# Computed formation energy and band gap of selected crystals of space group P4mm that contain oxygen

For 11 crystals of space group P4mm that contain oxygen, the formation energy and band gap were calculated with LDA using SIESTA, and the results are given below.

```
crystal    formation energy (eV/atom)  band gap (eV)
CoRhSb2O6                       -1.17           0.00
GeSnO2                          -1.40           0.42
MgTiO3                          -3.17           2.66
GeSnCl2O2                       -1.31           0.00
CaSnO3                          -2.42           1.27
GaInO2                          -1.35           0.00
BaTaNO2                         -2.90           0.61
GeSnBr2O2                       -1.27           0.00
CaTaNO2                         -2.84           1.12
SrZrO3                          -3.76           3.26
BaSrTi2O6                       -3.71           1.78
```

Crystals with a larger band gap mostly have a lower formation energy. The tendency does not hold for CaSnO3 and BaTaNO2. Although the band gap of CaSnO3 is larger (1.27 eV against 0.61 eV), its formation energy is higher (-2.42 eV/atom against -2.90 eV/atom). Grouping the crystals shows that the 3 which contain germanium reach a mean band gap of 0.14 eV, against 1.34 eV for the others.